Below are 8 crystals of space group P4/mmm with their density, density of states near the Fermi level and volume per atom, as calculated using CP2K with PBEsol. Unlike the other columns, the mean atomic mass is taken from the formula rather than calculated.

```
crystal    density (g/cm³)  mean atomic mass (u)  DOS within 0.2 eV of the Fermi level (states/eV per atom)  volume per atom (Å³)
AuPdSn4              8.770                 129.7                                                      0.416                24.558
CdSb                 6.935                 117.1                                                      0.456                28.036
Pb2BiAsO6            8.916                  79.4                                                      0.171                14.793
ZrHfC2               9.710                  73.4                                                      0.140                12.559
Ti2CoCu              6.795                  54.6                                                      1.297                13.331
ZrNbN2               7.798                  53.0                                                      0.442                11.294
AlCu                 5.706                  45.3                                                      0.278                13.173
FeNiSi4              4.886                  37.8                                                      0.444                12.851
```

At the top of the density range sits ZrHfC2 with 9.710 g/cm³. At the bottom is FeNiSi4 with 4.886 g/cm³. By and large, mean atomic mass increases along with density across these crystals. Against the tendency, ZrHfC2 shows a higher density than AuPdSn4 (9.710 g/cm³ vs. 8.770 g/cm³), while its mean atomic mass is lower (73.4 u vs. 129.7 u). Although the atoms of AuPdSn4 are heavier than those of ZrHfC2, its volume per atom of 24.558 Å³, against 12.559 Å³, makes it the less dense of the two. With a density of 8.770 g/cm³ for AuPdSn4 and 8.916 g/cm³ for Pb2BiAsO6, the two are close in density. Their mean atomic masses, 129.7 u and 79.4 u, are not.